# Calculated Poisson's ratio, Debye temperature, density of states near the Fermi level and shear modulus for crystals with the rock-salt structure

Using VASP 6.6.1 with PBEsol, the Poisson's ratio, Debye temperature, density of states near the Fermi level and shear modulus were calculated for 10 crystals with the rock-salt structure. The table below shows what came out.

| crystal | Poisson's ratio | elastic Debye temperature (K) | DOS within 0.2 eV of the Fermi level (states/eV per atom) | shear modulus (GPa) |
|---|---|---|---|---|
| ScN | 0.19 | 903.9 | 0.0 | 166 |
| TaB | 0.24 | 519.4 | 0.2 | 173 |
| HfGe | 0.32 | 273.8 | 0.3 | 52 |
| GaTe | 0.32 | 212.7 | 0.4 | 23 |
| ThN | 0.29 | 360.2 | 0.5 | 94 |
| PtSb | 0.39 | 199.8 | 0.5 | 34 |
| ThC | 0.27 | 330.7 | 0.5 | 76 |
| GaP | 0.35 | 332.1 | 0.5 | 32 |
| FeO | 0.39 | 438.6 | 0.6 | 48 |
| SmS | 0.22 | 310.7 | 4.0 | 47 |

There is a tendency in the table: where the Debye temperature is higher, the shear modulus is usually higher as well. It is a tendency, not a strict law, so some crystals may not follow it. One exception is given by GaP and HfGe, with values of Debye temperature of 332.1 K and 273.8 K and values of shear modulus of 32 GPa and 52 GPa. Here the crystal with the higher Debye temperature, GaP, has the lower shear modulus. Of all the crystals in the table, TaB has the highest shear modulus, at 173 GPa, and GaTe has the lowest shear modulus, at 23 GPa.